Screening of nitrogen vacancies by outward shift of the neighbours and defect formation energy

We ran PET-MAD-S 1.6 calculations in UPET for 9 nitrogen vacancies. The table gives the resulting outward shift of the neighbours and defect formation energy for each of them.

```
crystal    crystal structure                                                               defect  mean outward shift of neighbours (Å)  defect formation energy (eV)
Ti2SnBrN3             P4/mmm                            N vacancy (5-fold site), cell of 27 atoms                                 -0.03                           2.9
HfTaN2                 P-6m2                                          N vacancy, cell of 35 atoms                                 -0.01                           2.6
Hf4CN3                  Cmmm                            N vacancy (site 1 of 2), cell of 31 atoms                                  0.01                           3.4
YInN2                 P4/mmm                   N vacancy (next to 4 In and 2 Y), cell of 31 atoms                                  0.02                           1.3
Nb2CN                  P-3m1  N vacancy, +2% biaxial strain in the (0001) plane, cell of 35 atoms                                  0.02                           2.1
VW2N3                   Amm2                    N vacancy (next to 4 V and 2 W), cell of 29 atoms                                  0.02                           2.0
Zr4Hf2CN5               P3m1                            N vacancy (site 5 of 5), cell of 35 atoms                                  0.04                           2.9
Zr2HfTiN4               P2/m            N vacancy (next to 1 Hf, 2 Ti and 3 Zr), cell of 31 atoms                                  0.04                           3.0
Ti4C3N                  R-3m                                          N vacancy, cell of 31 atoms                                  0.07                           3.0
```

The N vacancy in Ti4C3N stands out with the largest outward shift of the neighbours in the table (0.07 Å), and the N vacancy in Ti2SnBrN3 has the smallest outward shift of the neighbours (-0.03 Å). In this table, the defect formation energy and the outward shift of the neighbours show no clear relation to each other. Averaged over the 4 crystals that contain carbon, the outward shift of the neighbours is 0.04 Å. For the others it is 0.01 Å.

The energies below are for neutral defects, taking the pure elements as the source and sink of atoms.